# Crystals that contain tin: calculated formation energy, mean nearest-neighbour distance and density

For 11 crystals that contain tin, we calculated the formation energy, mean nearest-neighbour distance and density with PET-OMat-S, using UPET 0.3.1, and the results are collected in the table below. Unlike the other columns, the mean atomic mass comes from the formula rather than from the calculations.

| crystal | mean atomic mass (u) | formation energy (eV/atom) | mean nearest-neighbour distance (Å) | density (g/cm³) |
|---|---|---|---|---|
| Sn2CN4 (Pm) | 43.6 | 0.68 | 1.7764 | 5.55 |
| HfSiGeSn3N8 (Pm) | 53.4 | -0.28 | 1.9117 | 5.86 |
| CdGe2SnN4 (Cm) | 54.1 | 0.15 | 1.9503 | 6.34 |
| Ni6MoSn (P2_1/m) | 70.9 | -0.13 | 2.5146 | 9.52 |
| ZnCu2SnTeSe2S (P1) | 78.6 | -0.36 | 2.4055 | 5.39 |
| AlCu2Sn3 (Fmm2) | 85.0 | 0.04 | 2.7633 | 7.14 |
| Li2Ag2Sn2Sb3As (Fmm2) | 90.7 | -0.16 | 2.7157 | 5.54 |
| GaSn (I-4m2) | 94.2 | 0.04 | 2.8898 | 6.55 |
| Sn2Pb2Se3S (I4/mmm) | 115.1 | -0.49 | 3.0164 | 6.76 |
| ZnAu2SnTe4 (I-42m) | 136.1 | -0.19 | 2.7402 | 6.92 |
| SnPb4TeSe4 (R3m) | 139.1 | -0.51 | 3.0906 | 7.54 |

The mean nearest-neighbour distance ranges from 1.7764 Å for Sn2CN4 up to 3.0906 Å for SnPb4TeSe4. There is a broad tendency for the mean nearest-neighbour distance to be larger in crystals whose mean atomic mass is higher. An exception is ZnAu2SnTe4: its mean atomic mass is higher than that of GaSn (136.1 u against 94.2 u), yet its mean nearest-neighbour distance is smaller (2.7402 Å against 2.8898 Å).